## Table of maximum atomic spin moment, distance to the site's neighbours and change in volume per atom for point defects in crystals that contain aluminium

For 7 point defects in crystals that contain aluminium I have put together the maximum atomic spin moment, distance to the site's neighbours and change in volume per atom below. None of these numbers are measured. They come from r2SCAN calculations run in the unnamed plane-wave code.

```
crystal     crystal structure                      defect  max. spin moment of an atom (μB)  mean distance to neighbours (Å)  change in volume (%)
AlAgTe2                 I-42d                      10% Sn                             0.123                           2.9192                   1.7
AlPt                    P2_13                    12.5% Mn                             3.889                           2.7204                   1.2
AlRu                CsCl type  Ir-doped, cell of 32 atoms                             1.067                           2.5850                   0.7
Zn2AlCuTe4              I-42m  Pb-doped, cell of 40 atoms                             0.105                           2.9794                   2.1
AlGa2N3                  Imm2  Hg-doped, cell of 30 atoms                             0.187                           2.2177                   2.7
Al5GaN6                  P3m1   C-doped, cell of 48 atoms                             0.391                           1.9557                   0.8
AlN               zinc blende                    6.25% Co                             2.719                           1.9436                   0.4
```

As a rough guide, the crystals whose maximum atomic spin moment is larger are mostly the ones whose change in volume per atom is smaller. An example that does not fit is AlPt with 12.5% Mn, whose maximum atomic spin moment of 3.889 μB is larger than the 1.067 μB of Ir-doped AlRu, while its change in volume per atom, at 1.2 %, is larger than the 0.7 % of Ir-doped AlRu. The change in volume per atom is largest for Hg-doped AlGa2N3 (2.7 %) and smallest for AlN with 6.25% Co (0.4 %).